The table below lists the ionisation energy, mean nearest-neighbour distance and band gap of 13 films that contain aluminium, and every value in it was calculated with r2SCAN in VASP 6.6.1.

```
crystal	crystal structure	film	ionisation energy (eV)	mean nearest-neighbour distance (Å)	band gap (eV)
NaAlGe(100)	P4/nmm	12.4 Å	3.363	2.731	0.18
Al2GaInSb4(010)	Cm	11.0 Å	4.912	2.675	0.83
AlIn2SbAs2(100)	Imm2	8.7 Å	5.092	2.576	1.27
Al2InSb2As(010)	Cm	6.6 Å	5.133	2.556	0.44
Al2SbAs(11-20)	P3m1	6.3 Å	5.350	2.488	0.89
AlInAs2(11-20)	P3m1	8.3 Å	5.532	2.482	1.81
AlInSbP(11-20)	P3m1	4.2 Å	5.619	2.428	1.99
GaAlAs2(100)	Pmn2_1	4.0 Å	5.710	2.386	2.10
Al2InBP4(11-20)	P3m1	5.6 Å	5.250	2.208	0.59
Al2PN(11-20)	P3m1	6.9 Å	5.489	1.955	1.99
GaAlN2(100)	Pca2_1	8.2 Å	5.829	1.835	2.52
KAlMo2O8(10-10)	P-3m1	9.7 Å	6.611	1.809	0.65
AlBSbN(11-20)	P3m1	6.8 Å	4.515	1.775	0.61
```

Reading down the column, we find that the ionisation energy is highest for KAlMo2O8(10-10), at 6.611 eV, and lowest for NaAlGe(100), at 3.363 eV. The band gap and the ionisation energy generally go up together here: where the band gap is larger, the ionisation energy is usually higher too. Not every pair follows the trend, however. Al2PN(11-20) has a larger band gap than KAlMo2O8(10-10), with 1.99 eV compared with 0.65 eV, but its ionisation energy of 5.489 eV is lower than the 6.611 eV of KAlMo2O8(10-10).